**Minimum direct gap and effective electron mass of crystals of space group R3m**

For 7 crystals of space group R3m, the table gives the minimum direct gap and effective electron mass as r2SCAN+D3(BJ)-ATM calculations in the unnamed code yield them. Before these calculations, the crystal structures had been relaxed with r2SCAN.

```json
[
  {"crystal": "AlGa4As5", "minimum direct gap (eV)": 1.13, "electron mass (mₑ)": 0.066},
  {"crystal": "Zn5Cd2Se7", "minimum direct gap (eV)": 1.32, "electron mass (mₑ)": 0.117},
  {"crystal": "Zn5Cd2Te7", "minimum direct gap (eV)": 1.35, "electron mass (mₑ)": 0.108},
  {"crystal": "Al2In3P5", "minimum direct gap (eV)": 1.68, "electron mass (mₑ)": 0.376},
  {"crystal": "Zn5Cd2S7", "minimum direct gap (eV)": 1.96, "electron mass (mₑ)": 0.194},
  {"crystal": "ZrHf2SiO8", "minimum direct gap (eV)": 2.92, "electron mass (mₑ)": 1.345},
  {"crystal": "ZrHf2SnO8", "minimum direct gap (eV)": 3.61, "electron mass (mₑ)": 1.516}
]
```

A larger minimum direct gap usually goes with a larger effective electron mass, although the trend is not strict. Zn5Cd2Te7 and Zn5Cd2Se7 run against this trend: Zn5Cd2Te7 has the larger minimum direct gap (1.35 eV against 1.32 eV), yet its effective electron mass is smaller, 0.108 mₑ against 0.117 mₑ.